This table collects 10 crystals that contain silicon. Their formation energy, density and volume per atom were calculated with VASP at the PBEsol level. Unlike the other columns, the mean atomic mass is worked out from the formula alone.

| crystal | mean atomic mass (u) | formation energy (eV/atom) | density (g/cm³) | volume per atom (Å³) |
|---|---|---|---|---|
| SiGe (Cc) | 50.36 | 0.010 | 3.931 | 21.27 |
| ZrSi3Ge2C2 (Pmm2) | 43.10 | 0.138 | 4.495 | 15.92 |
| Si4Ge5Sn3 (P3m1) | 69.30 | 0.112 | 4.698 | 24.50 |
| TiNbSi2 (R-3m) | 49.24 | -0.394 | 5.036 | 16.23 |
| CoNi2RuSi8 (R3m) | 41.84 | -0.475 | 5.237 | 13.27 |
| WSiO4 (Pnna) | 45.99 | -1.957 | 5.909 | 12.92 |
| Y2Fe3Ru3Si4 (P2/m) | 63.41 | -0.653 | 7.177 | 14.67 |
| Pd3PtSi3Ge (Pm) | 83.90 | -0.621 | 9.315 | 14.96 |
| NiPt4W2Si5 (Pm) | 112.26 | -0.454 | 12.873 | 14.48 |
| Pt2Ir2SiGe3 (Pm) | 127.57 | -0.543 | 13.707 | 15.46 |

There is a general trend in the table for the volume per atom to be larger where the formation energy is higher. The trend does not hold for ZrSi3Ge2C2 and SiGe. ZrSi3Ge2C2 has a higher formation energy than SiGe (0.138 eV/atom and 0.010 eV/atom). Its volume per atom of 15.92 Å³ is still smaller than the 21.27 Å³ of SiGe.

Among the crystals in the table, Si4Ge5Sn3 has the largest volume per atom at 24.50 Å³, and WSiO4 has the smallest at 12.92 Å³. Grouping the rows helps here: the crystals that contain germanium, 5 in all, have a mean volume per atom of 18.42 Å³, and the others have a mean of 14.31 Å³.